Poisson's ratio, elastic constant C12 and lattice parameter a computed for crystals of space group Fm-3m that contain oxygen

This table contains calculated values of Poisson's ratio, elastic constant C12 and lattice parameter a for 16 crystals of space group Fm-3m that contain oxygen. The calculations used PBEsol and were carried out in VASP.

| crystal | Poisson's ratio | C12 (GPa) | a (Å) |
|---|---|---|---|
| Sr6GeO8 | 0.25 | 52.38 | 9.9852 |
| Ba2YNbO6 | 0.27 | 73.06 | 8.4231 |
| Ba2CaTeO6 | 0.25 | 59.79 | 8.3967 |
| K2NbBiO6 | 0.23 | 52.95 | 8.1523 |
| Ba2TiSnO6 | 0.24 | 99.71 | 8.0943 |
| Ba2ZnWO6 | 0.31 | 116.12 | 8.0900 |
| Rb2TaNbO6 | 0.23 | 84.83 | 8.0538 |
| Rb2NbSbO6 | 0.21 | 75.21 | 8.0443 |
| K2TaNbO6 | 0.24 | 78.11 | 7.9763 |
| Na2TaNbO6 | 0.26 | 74.18 | 7.8916 |
| Ba2TiMnO6 | 0.23 | 114.58 | 7.8356 |
| Sr2HfFeO6 | 0.26 | 96.55 | 7.8112 |
| Ba2TiSiO6 | 0.23 | 136.52 | 7.7348 |
| Sr2VGaO6 | 0.26 | 120.83 | 7.6828 |
| Ca2NbAlO6 | 0.26 | 107.83 | 7.6555 |
| NaScTi2O6 | 0.29 | 103.16 | 7.6053 |

Elastic constant C12 ranges from 52.38 GPa for Sr6GeO8 to 136.52 GPa for Ba2TiSiO6. On the whole, elastic constant C12 decreases as lattice parameter a increases. Entries with a larger lattice parameter a mostly show a lower elastic constant C12. Compare Ba2TiSnO6 (lattice parameter an 8.0943 Å, elastic constant C12 99.71 GPa) with Na2TaNbO6 (lattice parameter a 7.8916 Å, elastic constant C12 74.18 GPa). Here the crystal with the larger lattice parameter a has the higher elastic constant C12. The comparison of Ba2ZnWO6 with Sr2HfFeO6 gives a further deviation. Although the lattice parameter a of Ba2ZnWO6 is larger (8.0900 Å against 7.8112 Å), the elastic constant C12 of Ba2ZnWO6 is higher (116.12 GPa against 96.55 GPa). Going down the group in the series Na2TaNbO6 74.18 GPa, K2TaNbO6 78.11 GPa, Rb2TaNbO6 84.83 GPa, the elastic constant C12 increases monotonically.